We calculated the net spin moments per atom for 12 crystals of four elements, using PBE in ABINIT, and collected the results in the table that follows. The crystal structures were relaxed beforehand with PBEsol, and these calculations start from those structures. The mean atomic mass isn't a result of the calculations. It follows directly from the formula.

```
crystal     structure  net moment per atom (μB)  mean atomic mass (u)
Co2Pt2SiGe       P3m1                      0.18                 101.5
FeCoNiPt         Pmmm                      1.39                  92.1
TaRuSn2O6       Fm-3m                      0.10                  61.5
Co2Ni2SiGe       P3m1                      0.03                  56.0
Cr2WMoN4         Pmm2                      0.33                  55.0
BaHfFe2O6          R3                      0.00                  52.4
Ba2NbVO6       P4/mmm                      0.16                  51.5
Ti2TaVS8         Cmm2                      0.12                  48.7
BaZrFe2O6          R3                      0.00                  43.6
HfTi2NbO8        Cmmm                      0.07                  41.3
BaTiFe2O6          R3                      0.00                  39.3
TiVCN            P3m1                      0.00                  31.2
```

Of the crystals here, 3 contain cobalt. Their mean net spin moment per atom is 0.53 μB, against 0.09 μB for the others. Looking across the table, a larger net spin moment per atom tends to come with a higher mean atomic mass. Compare HfTi2NbO8 with BaHfFe2O6. The net spin moment per atom is larger for HfTi2NbO8 (0.07 μB against 0.00 μB), but the mean atomic mass of HfTi2NbO8 is lower (41.3 u against 52.4 u). Likewise, if you compare Ba2NbVO6 with Co2Ni2SiGe, you find that the net spin moment per atom of Ba2NbVO6 is larger, at 0.16 μB versus 0.03 μB, but the mean atomic mass of Ba2NbVO6 (51.5 u) is lower than that of Co2Ni2SiGe (56.0 u).